Table of sheets that contain indium with in-plane Young's modulus and mean nearest-neighbour distance

For 11 sheets that contain indium I calculated the in-plane Young's modulus and mean nearest-neighbour distance with r2SCAN, using the unnamed plane-wave code, and collected the results in the table below.

| crystal | in-plane Young's modulus (N/m) | mean nearest-neighbour distance (Å) |
|---|---|---|
| InBiSe3 | 71.3 | 2.7805 |
| GaInTe3 | 59.1 | 2.7135 |
| In2Te3 | 57.5 | 2.9314 |
| Ga3InTe4 | 56.9 | 2.6014 |
| In2SeS | 56.0 | 2.5894 |
| Ga3In3Te3Se2S | 53.8 | 2.5915 |
| GaInTeSe | 53.7 | 2.6122 |
| GaInTeS | 53.6 | 2.5780 |
| In6TeSe3S2 | 53.1 | 2.6199 |
| GaInTe2 | 52.5 | 2.6467 |
| In2TeSe | 48.4 | 2.7486 |

For these crystals, knowing the mean nearest-neighbour distance doesn't tell you much about the in-plane Young's modulus.